**Calculated mean nearest-neighbour distance, minimum direct gap and surface energy for films with (10-10) faces that contain tellurium**

For 8 films with (10-10) faces that contain tellurium, mean nearest-neighbour distance, minimum direct gap and surface energy were calculated with r2SCAN, using VASP. The results are collected below.

| crystal | crystal structure | film | mean nearest-neighbour distance (Å) | minimum direct gap (eV) | surface energy (J/m²) |
|---|---|---|---|---|---|
| NaLaTe2(10-10) | R-3m | 4.0 Å | 3.02 | 0.95 | 0.54 |
| MgTe(10-10) | NiAs type | 10.9 Å | 2.93 | 2.10 | 0.48 |
| Pb6Te5Se(10-10) | P-3m1 | 11.7 Å | 3.05 | 0.72 | 0.37 |
| Mg3Zn2CdTe6(10-10) | P31m | 6.7 Å | 2.66 | 2.87 | 0.32 |
| ZnTe(10-10) | P6_3mc | 3.7 Å | 2.57 | 2.40 | 0.26 |
| Cd3TeSe2(10-10) | P6_3mc | 11.4 Å | 2.65 | 1.28 | 0.26 |
| CdTe(10-10) | wurtzite | 4.0 Å | 2.77 | 2.14 | 0.22 |
| HgTe(10-10) | wurtzite | 8.0 Å | 2.77 | 0.96 | 0.11 |

Mean nearest-neighbour distance and minimum direct gap mostly change in opposite directions, with larger mean nearest-neighbour distances going along with smaller minimum direct gaps. The trend does not always hold. CdTe(10-10) has a larger mean nearest-neighbour distance than Cd3TeSe2(10-10) (2.77 Å against 2.65 Å), yet its minimum direct gap is larger: 2.14 eV compared with 1.28 eV.